**Mean nearest-neighbour distance and minimum direct gap for a set of crystals of two elements**

Calculations with PBE in CP2K give the mean nearest-neighbour distance and minimum direct gap for each of the 16 crystals of two elements in the table.

```
crystal             mean nearest-neighbour distance (Å)  minimum direct gap (eV)
YN (NiAs type)                                    2.477                      0.2
Si11Ge3 (Imm2)                                    2.386                      0.5
TaN (I4_1md)                                      2.216                      0.9
PbSe (zinc blende)                                2.995                      1.1
Si7Ge (R3m)                                       2.370                      1.3
Al2Os (I4/mmm)                                    2.622                      1.3
Si4Ge (C2)                                        2.378                      1.4
IrP2 (P2_1/c)                                     2.271                      1.5
ZnS (P6_3mc)                                      2.361                      2.0
GeO2 (P4_32_12)                                   1.771                      3.1
TiO2 (C2/c)                                       1.819                      3.4
Y2O3 (P-42_1c)                                    2.171                      3.5
Si3N4 (I-43d)                                     1.756                      4.2
Y2O3 (P-3m1)                                      2.286                      4.4
Y2O3 (R-3c)                                       2.244                      4.6
SiO2 (I-42d)                                      1.626                      5.7
```

As a tendency, a larger mean nearest-neighbour distance goes with a smaller minimum direct gap. A few crystals may depart from it. Not every pair follows the tendency. Si4Ge has the larger mean nearest-neighbour distance (2.378 Å, compared with 2.216 Å for TaN), yet its minimum direct gap is larger (1.4 eV, compared with 0.9 eV). The comparison of Y2O3 (P-3m1) with GeO2 shows the same kind of departure. Although Y2O3 (P-3m1) has a larger mean nearest-neighbour distance than GeO2 (2.286 Å versus 1.771 Å), its minimum direct gap is larger, 4.4 eV as opposed to 3.1 eV. If we take only the 6 crystals that contain oxygen, the mean minimum direct gap is 4.1 eV. The crystals outside this group give a mean of 1.4 eV.